A table of density of states near the Fermi level and work function for films with (100) faces

For 13 films with (100) faces, the density of states near the Fermi level and work function were computed with PBE. The program used was CP2K 2026.2. The table summarises the results. The geometry of each crystal was fixed in advance by a relaxation with PBEsol.

```json
[
  {"crystal": "CaCO(100)", "crystal structure": "I4mm", "film": "7.2 Å", "DOS within 0.2 eV of the Fermi level (states/eV per atom)": 0.40, "work function (eV)": 2.7},
  {"crystal": "Hf2SiC(100)", "crystal structure": "Pmn2_1", "film": "4.8 Å", "DOS within 0.2 eV of the Fermi level (states/eV per atom)": 0.77, "work function (eV)": 3.6},
  {"crystal": "TaW(100)", "crystal structure": "Cmmm", "film": "8.0 Å", "DOS within 0.2 eV of the Fermi level (states/eV per atom)": 0.99, "work function (eV)": 4.0},
  {"crystal": "HfTiSi3Ge(100)", "crystal structure": "C2", "film": "6.4 Å", "DOS within 0.2 eV of the Fermi level (states/eV per atom)": 0.57, "work function (eV)": 4.1},
  {"crystal": "TaMoSi2Ge2(100)", "crystal structure": "–", "film": "8 Å, Ge at the surface", "DOS within 0.2 eV of the Fermi level (states/eV per atom)": 0.59, "work function (eV)": 4.2},
  {"crystal": "CoAg2Sn(100)", "crystal structure": "P4/nmm", "film": "4.1 Å", "DOS within 0.2 eV of the Fermi level (states/eV per atom)": 1.08, "work function (eV)": 4.2},
  {"crystal": "Al4CuRu(100)", "crystal structure": "I422", "film": "5.9 Å", "DOS within 0.2 eV of the Fermi level (states/eV per atom)": 0.71, "work function (eV)": 4.3},
  {"crystal": "TiW4(100)", "crystal structure": "C2/m", "film": "19.2 Å", "DOS within 0.2 eV of the Fermi level (states/eV per atom)": 0.74, "work function (eV)": 4.4},
  {"crystal": "MoAs2(100)", "crystal structure": "C2/m", "film": "4.0 Å", "DOS within 0.2 eV of the Fermi level (states/eV per atom)": 0.66, "work function (eV)": 4.5},
  {"crystal": "VNi3(100)", "crystal structure": "I4/mmm", "film": "7.0 Å", "DOS within 0.2 eV of the Fermi level (states/eV per atom)": 1.23, "work function (eV)": 4.6},
  {"crystal": "NiPdGe(100)", "crystal structure": "Pmn2_1", "film": "7.8 Å", "DOS within 0.2 eV of the Fermi level (states/eV per atom)": 0.64, "work function (eV)": 4.8},
  {"crystal": "NiSi2(100)", "crystal structure": "I4/mcm", "film": "11.0 Å", "DOS within 0.2 eV of the Fermi level (states/eV per atom)": 0.31, "work function (eV)": 5.0},
  {"crystal": "TiIrO4(100)", "crystal structure": "Cmmm", "film": "9.6 Å", "DOS within 0.2 eV of the Fermi level (states/eV per atom)": 0.62, "work function (eV)": 5.8}
]
```

If we compare work function and density of states near the Fermi level, no consistent pattern emerges in this set. Of the crystals in the table, TiIrO4(100) has the largest work function, 5.8 eV, and CaCO(100) has the smallest, 2.7 eV.